Computed minimum direct gap and static permittivity for crystals that contain phosphorus

The table lists the calculated minimum direct gap and static permittivity of 14 crystals that contain phosphorus. All values were obtained with r2SCAN in the unnamed code.

| crystal | structure | minimum direct gap (eV) | static relative permittivity |
|---|---|---|---|
| BP | wurtzite | 2.902 | 8.77 |
| Al2InP3 | P3m1 | 2.421 | 10.36 |
| ZnSiAsP | I2_12_12_1 | 1.490 | 11.88 |
| GaP | wurtzite | 1.740 | 11.12 |
| Ga3AsP2 | P3m1 | 1.715 | 12.00 |
| Al2Ga2AsP3 | Cm | 1.986 | 10.78 |
| CuPN2 | I-42d | 2.381 | 10.30 |
| Ga3As2P | I-4m2 | 1.377 | 12.72 |
| CsPH2O4 | P2_1 | 6.059 | 5.77 |
| NaPN2 | I-42d | 5.448 | 9.34 |
| NaSnP | P6_3mc | 1.562 | 13.58 |
| Zr2As3PS12 | Pm | 1.606 | 10.61 |
| AlGa2As2P | P3m1 | 1.552 | 11.78 |
| Ba3BPO3 | P6_3/mmc | 2.016 | 14.84 |

Of the crystals listed, CsPH2O4 has the largest minimum direct gap (6.059 eV) and Ga3As2P the smallest minimum direct gap (1.377 eV). The static permittivities and minimum direct gaps in the table are broadly anticorrelated: crystals with a higher static permittivity mostly show a smaller minimum direct gap.

This trend is not followed by Ba3BPO3 and AlGa2As2P. For Ba3BPO3, the static permittivity is 14.84 and the minimum direct gap is 2.016 eV, while for AlGa2As2P they are 11.78 and 1.552 eV. Thus the static permittivity of Ba3BPO3 is higher, but its minimum direct gap is larger. The mean minimum direct gap amounts to 1.621 eV for the 6 crystals that contain arsenic and to 3.066 eV for all other crystals in the table.